For this part of the report, 11 films that contain mercury were calculated with PBEsol in the unnamed code, and their electron affinity, mean nearest-neighbour distance, band gap and surface energy are given in the table.

| crystal | crystal structure | film | electron affinity (eV) | mean nearest-neighbour distance (Å) | band gap (eV) | surface energy (J/m²) |
|---|---|---|---|---|---|---|
| Ga2HgSe2(010) | C2/m | 5.6 Å | 4.4 | 2.522 | 0.737 | 0.534 |
| CdHg4S5(11-20) | R3m | 6.2 Å | 4.6 | 2.479 | 0.993 | 0.315 |
| Cd4HgTe4Se(010) | Imm2 | 11.4 Å | 4.4 | 2.718 | 0.808 | 0.292 |
| MgCdHg3S5(100) | Imm2 | 4.1 Å | 4.2 | 2.433 | 1.546 | 0.288 |
| MgHgTe2(11-20) | R3m | 6.9 Å | 4.0 | 2.756 | 1.297 | 0.287 |
| Zn4HgTe2Se3(11-20) | R3m | 6.2 Å | 3.9 | 2.477 | 1.522 | 0.276 |
| Zn3Hg2SeS4(11-20) | R3m | 4.0 Å | 3.8 | 2.310 | 1.938 | 0.259 |
| HgZnTe2(11-20) | R3m | 8.9 Å | 4.0 | 2.641 | 1.100 | 0.210 |
| ZnHg4Te4Se(11-20) | R3m | 9.0 Å | 4.3 | 2.666 | 0.738 | 0.170 |
| Be2CdHgS4(11-20) | P3m1 | 7.5 Å | 4.0 | 2.200 | 1.827 | 0.150 |
| Hg2SeS(11-20) | P3m1 | 4.2 Å | 4.1 | 2.478 | 1.308 | 0.149 |

Crystals with a larger electron affinity tended to have a smaller band gap. This did not hold for MgCdHg3S5(100) and MgHgTe2(11-20). The electron affinity of MgCdHg3S5(100) was larger, 4.2 eV against 4.0 eV, yet its band gap was larger, 1.546 eV against 1.297 eV. The largest electron affinity in the table was found for CdHg4S5(11-20), at 4.6 eV, while the smallest electron affinity was that of Zn3Hg2SeS4(11-20), at 3.8 eV.